**Elastic constant C11, density, minimum optical phonon frequency and maximum zone-centre phonon frequency without LO shift for a set of crystals of two elements**

For 10 crystals of two elements, the elastic constant C11, density, minimum optical phonon frequency and maximum zone-centre phonon frequency without LO shift were calculated with PET-MAD-S 1.6 using UPET. The results are given in the table.

```
crystal  structure  C11 (GPa)  density (g/cm³)  min. optical phonon at Γ (cm⁻¹)  max. phonon at Γ, no LO shift (cm⁻¹)
SrLa       WC type      30.45            4.418                               44                                   103
Pd3Mo       I4/mmm     254.90           11.621                              130                                   206
TaRu2       P6_422     299.66           13.807                              -38                                   240
LiGa2       P6/mmm     132.69            4.848                               79                                   269
TiRu2     I4_1/amd     223.55            9.661                               59                                   277
Mg3Pd2       P-3m1     103.48            5.092                              114                                   283
Al2Mo       I4/mmm     117.60            5.510                              263                                   327
MgAl7         R-3m     127.40            2.663                               63                                   344
Li3Au        Fm-3m      40.61            5.902                              171                                   384
Li5As          R32      21.39            1.842                              116                                   415
```

- Crystals with a higher density tend to have a higher elastic constant C11, although not without exception.
- Li3Au and LiGa2 do not follow this trend. Li3Au has the higher density (5.902 g/cm³ against 4.848 g/cm³), but its elastic constant C11 is lower (40.61 GPa against 132.69 GPa).
- The same deviation occurs for Mg3Pd2 relative to MgAl7. The higher density belongs to Mg3Pd2 (5.092 g/cm³ vs. 2.663 g/cm³), but its elastic constant C11 is lower (103.48 GPa vs. 127.40 GPa).
- The mean elastic constant C11 is 64.90 GPa over the 3 entries that contain lithium and 165.29 GPa over all other entries.
- With 299.66 GPa, the elastic constant C11 of TaRu2 is the highest in the set. With 21.39 GPa, that of Li5As is the lowest.

The negative entries in the phonon frequency table correspond to imaginary frequencies. Each such entry indicates that the structure is not stable in this form.